Mean nearest-neighbour distance and density of crystals of three elements

This record gives calculated mean nearest-neighbour distance and density for 13 crystals of three elements. The calculations were run in UPET with PET-MAD-S 1.6+D3(BJ).

```
crystal           mean nearest-neighbour distance (Å)  density (g/cm³)
K4HgAs2 (R-3m)                                 2.9712             3.25
KHgSe (C2/m)                                   2.9190             5.83
GaInTe3 (Cmc2_1)                               2.6740             5.93
AlGa2Sb3 (I-4m2)                               2.6484             5.14
Hf5Se8S2 (P-3m1)                               2.6311             7.18
Mg3CdS4 (Cm)                                   2.4486             2.83
Zn4Se3S (Pm)                                   2.3850             5.10
ScGaN2 (R-3m)                                  2.1546             5.80
LaAlO3 (I4/mcm)                                2.0258             6.66
LiNbO3 (R-3c)                                  1.9483             4.68
HfSiO4 (P2_1/c)                                1.8177             7.58
AlBN2 (P-4m2)                                  1.6875             3.43
Si2CN4 (Aea2)                                  1.4868             2.26
```

No clear relation between the mean nearest-neighbour distance and the density was found in this table. Averaged over the 3 crystals that contain oxygen, the density was 6.31 g/cm³. For the rest it was 4.67 g/cm³. HfSiO4 came out with the highest density, 7.58 g/cm³. At the other end, Si2CN4 gave 2.26 g/cm³. Similar mean nearest-neighbour distance did not mean similar density here: K4HgAs2 and KHgSe had 2.9712 Å and 2.9190 Å, but 3.25 g/cm³ and 5.83 g/cm³.